The following table holds formation energy and band gap of 10 crystals of space group Pc that contain phosphorus, as computed with PBE in VASP. The mean atomic mass is not a calculated result. It follows directly from the formula.

```json
[
  {"crystal": "Al2In2BiSbP2", "mean atomic mass (u)": 85, "formation energy (eV/atom)": -0.09, "band gap (eV)": 0.00},
  {"crystal": "GaInAsP", "mean atomic mass (u)": 73, "formation energy (eV/atom)": -0.29, "band gap (eV)": 0.24},
  {"crystal": "Al4As3P", "mean atomic mass (u)": 45, "formation energy (eV/atom)": -0.52, "band gap (eV)": 1.46},
  {"crystal": "Ta2AsP", "mean atomic mass (u)": 117, "formation energy (eV/atom)": -0.72, "band gap (eV)": 0.00},
  {"crystal": "CeYZn2Cu2P4", "mean atomic mass (u)": 61, "formation energy (eV/atom)": -0.77, "band gap (eV)": 0.00},
  {"crystal": "TaNbAsP", "mean atomic mass (u)": 95, "formation energy (eV/atom)": -0.78, "band gap (eV)": 0.00},
  {"crystal": "TaNbP2", "mean atomic mass (u)": 84, "formation energy (eV/atom)": -1.00, "band gap (eV)": 0.00},
  {"crystal": "TaAsP4O10", "mean atomic mass (u)": 34, "formation energy (eV/atom)": -1.68, "band gap (eV)": 1.94},
  {"crystal": "TaSbP4O10", "mean atomic mass (u)": 37, "formation energy (eV/atom)": -1.70, "band gap (eV)": 1.64},
  {"crystal": "TaBiP4O10", "mean atomic mass (u)": 42, "formation energy (eV/atom)": -1.71, "band gap (eV)": 1.40}
]
```

We follow one element down its group while the rest stays fixed: TaAsP4O10 1.94 eV, TaSbP4O10 1.64 eV, TaBiP4O10 1.40 eV. The band gap drops at every step. The table shows the band gap mostly running against the mean atomic mass: higher mean atomic mass, smaller band gap. GaInAsP and CeYZn2Cu2P4 do not fit the tendency. With the higher mean atomic mass (73 u against 61 u), GaInAsP still has the larger band gap (0.24 eV against 0.00 eV). For the 3 entries that contain oxygen, the mean band gap comes to 1.66 eV. The other entries give 0.24 eV.